Each row of the table is one of 12 crystals of four elements. The columns hold formation energy, elastic constant C44, Young's modulus and effective electron mass, and these were computed in the unnamed code with PBEsol.

```
crystal	structure	formation energy (eV/atom)	C44 (GPa)	Young's modulus (GPa)	electron mass (mₑ)
LiCuBrCl	P3m1	-1.0310	5.9	25.17	0.299
Mg2Cd2HgTe5	R3m	-0.5082	11.1	35.05	0.060
Mg2Zn2SeS3	P3m1	-1.0735	18.9	61.86	0.184
MgZn2CdS4	P3m1	-0.9059	19.5	63.03	0.174
TiZnCu2S4	I-42m	-0.7741	23.3	55.29	1.067
Al4GeSb2Te	I-42m	-0.1329	36.6	73.08	0.194
Cu2HgSiS4	I-42m	-0.4490	39.7	81.59	0.125
GaCu2BSe4	I-4	-0.2837	50.9	101.10	0.103
AlGaBP3	P3m1	-0.2366	51.9	149.78	0.395
ZnGa2SiAs4	I-42m	-0.2438	56.7	109.34	0.051
Lu2AlGaO6	R3	-2.9258	76.3	211.79	0.360
Ba2HfTiO6	P4/mmm	-3.3151	106.1	273.63	0.621
```

Ba2HfTiO6 has the highest elastic constant C44 in the table, 106.1 GPa. At the other end, LiCuBrCl has the lowest elastic constant C44, 5.9 GPa. For most crystals here, the Young's modulus and the elastic constant C44 change in the same direction. A higher Young's modulus usually comes with a higher elastic constant C44. Mg2Zn2SeS3 and TiZnCu2S4 go against this tendency. Mg2Zn2SeS3 has the higher Young's modulus of the two (61.86 GPa and 55.29 GPa), but its elastic constant C44 of 18.9 GPa is lower than that of TiZnCu2S4, which is 23.3 GPa. It helps to look at a subset. Among the crystals, 3 contain magnesium. Their mean elastic constant C44 is 16.5 GPa, against 49.7 GPa for the remaining ones.